## Table: effective hole mass, band gap and effective electron mass of crystals that contain oxygen

The table lists effective hole mass, band gap and effective electron mass for 9 crystals that contain oxygen, calculated with rev-vdW-DF2 in CP2K. These calculations use structures previously relaxed with r2SCAN. The mean atomic mass is not a calculated result. It follows from the formula.

```
crystal           structure  mean atomic mass (u)  hole mass (mₑ)  band gap (eV)  electron mass (mₑ)
Na2MoO4              spinel                    29           6.030           4.46                4.43
Si3GeO8                  C2                    24           2.265           4.75                0.57
BaTiO3     cubic perovskite                    47           1.091           1.71                0.56
MgSc4ZnO8             F-43m                    28           1.070           3.52                0.56
Si3GeO8                P2/m                    24           1.299           3.90                0.46
Mg4SiGeO8              P3m1                    23           2.776           4.00                0.40
In2Ge2O7              Fd-3m                    44           1.755           1.33                0.19
GeSnO4                 Pnc2                    43           2.107           1.32                0.18
In2Sn2O7              Fd-3m                    53           1.016           0.57                0.14
```

Crystals with a larger effective electron mass mostly have a larger band gap. BaTiO3 and Mg4SiGeO8 run against this: BaTiO3 has the larger effective electron mass (0.56 mₑ against 0.40 mₑ), yet its band gap is smaller, 1.71 eV against 4.00 eV. A similar effective electron mass does not ensure a similar band gap: Si3GeO8 (C2) and BaTiO3 have 0.57 mₑ and 0.56 mₑ, yet 4.75 eV and 1.71 eV.